### Results for point defects in crystals that contain indium: distance to the site's neighbours, substitution energy and change in volume per atom

The table lists the distance to the site's neighbours, substitution energy and change in volume per atom of 8 point defects in crystals that contain indium. All values come from calculations with SevenNet-0 in SevenNet 0.13.0.

```
crystal      crystal structure                      defect  mean distance to neighbours (Å)  substitution energy (eV)  change in volume (%)
K2NaInP2                  C2/c  Mg-doped, cell of 24 atoms                            2.676                    -0.573                 -1.31
GaIn5As5P                 P3m1  Ge-doped, cell of 36 atoms                            2.612                     0.671                  0.18
Al5In3Sb8                   Pm  Te-doped, cell of 32 atoms                            2.813                    -0.272                  0.45
LuInCu2                Heusler  Al-doped, cell of 32 atoms                            2.707                    -0.338                 -1.20
LaInAu                   P-62m  Cu-doped, cell of 27 atoms                            2.971                     1.019                 -0.94
Al2In3SbAs4                R3m  Mg-doped, cell of 30 atoms                            2.661                    -0.346                  0.86
Hf3InN4                  Pm-3m  Mn-doped, cell of 32 atoms                            2.240                    -2.256                 -1.37
Al2GaInN4                P-42m  Pb-doped, cell of 32 atoms                            2.242                     3.119                  2.96
```

As a rule, the substitution energy is higher where the change in volume per atom is larger, with some exceptions. One exception involves Mg-doped Al2In3SbAs4 and Cu-doped LaInAu. The change in volume per atom of Mg-doped Al2In3SbAs4 (0.86 %) exceeds that of Cu-doped LaInAu (-0.94 %), while its substitution energy (-0.346 eV) is lower than that of Cu-doped LaInAu (1.019 eV). Pb-doped Al2GaInN4 shows the highest substitution energy in the table, at 3.119 eV, while Mn-doped Hf3InN4 shows the lowest substitution energy, at -2.256 eV.